## Crystals of space group P-4m2 and their band gaps

I calculated the band gaps of 7 crystals of space group P-4m2 with rSCAN, running VASP, and set out the values in the table below. I did not relax the structures with the method used for the properties but beforehand, with LDA. Note that only the mean atomic mass is not calculated here: it is determined by the formula.

| crystal | band gap (eV) | mean atomic mass (u) |
|---|---|---|
| ZnCuO2 | 0.00 | 40 |
| YTaO4 | 2.79 | 56 |
| MgZnO2 | 2.33 | 30 |
| RbGaCuAs2 | 0.00 | 74 |
| TaAlO4 | 3.56 | 45 |
| TiTaO4 | 0.00 | 49 |
| ScTaO4 | 3.01 | 48 |

The mean band gap is 2.34 eV for the 4 crystals that contain tantalum and 0.78 eV for all the others. I have looked for a pattern linking band gap and mean atomic mass in these data and found none that is clear.